Computed change in volume per atom, maximum gap near the Fermi level and distance to the site's neighbours of selected point defects in crystals that contain sulfur

This file covers 16 point defects in crystals that contain sulfur. Their change in volume per atom, maximum gap near the Fermi level and distance to the site's neighbours are results of calculations with PBEsol in VASP, not measured values.

| crystal | crystal structure | defect | change in volume (%) | max. gap near the Fermi level (eV) | mean distance to neighbours (Å) |
|---|---|---|---|---|---|
| Li2NbAgS4 | P-42m | 25% Br | 2.94 | 1.62 | 2.804 |
| NaInS2 | R-3m | As-doped, cell of 28 atoms | 1.46 | 1.28 | 2.823 |
| Mg2GaAgS4 | Pmn2_1 | Li-doped, cell of 32 atoms | −0.57 | 2.31 | 2.452 |
| Zn5TeS4 | R3m | P-doped, cell of 30 atoms | −0.10 | 0.78 | 2.281 |
| Na3LiS4 | P3m1 | 4.17% N | −1.44 | 0.47 | 1.684 |
| ZnCdSeS | P3m1 | Cu-doped, cell of 36 atoms | −1.04 | 0.55 | 2.357 |
| GeS | R3m | 25% Sb | 6.57 | 0.21 | 2.768 |
| Mg4TeSeS2 | Imma | Br-doped, cell of 32 atoms | 2.34 | 0.76 | 2.949 |
| MnS | R-3m | Ag-doped, cell of 28 atoms | 0.65 | 0.29 | 2.632 |
| Zn2SeS | P3m1 | 8.33% P | 0.01 | 1.35 | 2.301 |
| CuSbS2 | Pnma | Se-doped, cell of 32 atoms | 0.87 | 0.58 | 2.489 |
| MgZn4S5 | R3m | 6.67% P | 0.49 | 1.70 | 2.423 |
| InPS4 | I-4 | Si-doped, cell of 30 atoms | −2.32 | 2.08 | 2.155 |
| Ag3PS4 | Pmn2_1 | Se-doped, cell of 32 atoms | 0.07 | 0.98 | 2.224 |
| AgGaS2 | I-42d | N-doped, cell of 32 atoms | −3.27 | 0.96 | 2.030 |
| ZnS | zinc blende | Se-doped, cell of 32 atoms | 0.93 | 2.02 | 2.415 |

- Of the crystals listed, GeS with 25% Sb has the largest change in volume per atom (6.57 %) and N-doped AgGaS2 the smallest (−3.27 %).
- As a tendency, the change in volume per atom is larger for crystals whose distance to the site's neighbours is larger.
- The tendency does not hold for Li-doped Mg2GaAgS4 and Se-doped Ag3PS4. Although the distance to the site's neighbours of Li-doped Mg2GaAgS4 is larger (2.452 Å compared with 2.224 Å), its change in volume per atom, −0.57 %, is smaller than that of Se-doped Ag3PS4, 0.07 %.